## Table of ionisation energy, electron affinity and minimum direct gap for films with (11-20) faces

The following data cover 9 films with (11-20) faces. For each, the table gives the ionisation energy, electron affinity and minimum direct gap, calculated with HSE06 in VASP 6.6.1. The crystal structures were relaxed beforehand with PBE, a different method from the one used for the values here.

```
crystal          crystal structure    film  ionisation energy (eV)  electron affinity (eV)  minimum direct gap (eV)
PbSb2O6(11-20)               P-31m  10.8 Å                   8.138                   4.603                    3.535
AlGaPN(11-20)                 P3m1  10.6 Å                   5.513                   4.295                    1.223
Cu3AuSO(11-20)                 R3m   9.8 Å                   6.029                   4.093                    1.936
PbAs2O6(11-20)               P-31m   7.5 Å                   8.336                   3.962                    4.375
CaMg2Bi2(11-20)              P-3m1   7.2 Å                   4.492                   3.673                    0.819
AlP(11-20)                wurtzite  11.7 Å                   6.256                   3.652                    2.603
In2SbAs(11-20)                 R3m   4.5 Å                   5.348                   3.458                    2.114
TiHgN2(11-20)                 P3m1   5.1 Å                   5.215                   2.865                    2.557
Cs2PdC2(11-20)               P-3m1   8.6 Å                   2.988                   1.490                    1.933
```

Among these crystals the electron affinity is largest for PbSb2O6(11-20) and smallest for Cs2PdC2(11-20), with values of 4.603 eV and 1.490 eV. The ionisation energy and the electron affinity tend to go together here. Where the ionisation energy is higher, the electron affinity is mostly larger as well. PbAs2O6(11-20) and AlGaPN(11-20) show an exception. The ionisation energy is higher for PbAs2O6(11-20) (8.336 eV, against 5.513 eV for AlGaPN(11-20)), yet the electron affinity of PbAs2O6(11-20) is smaller: 3.962 eV against 4.295 eV.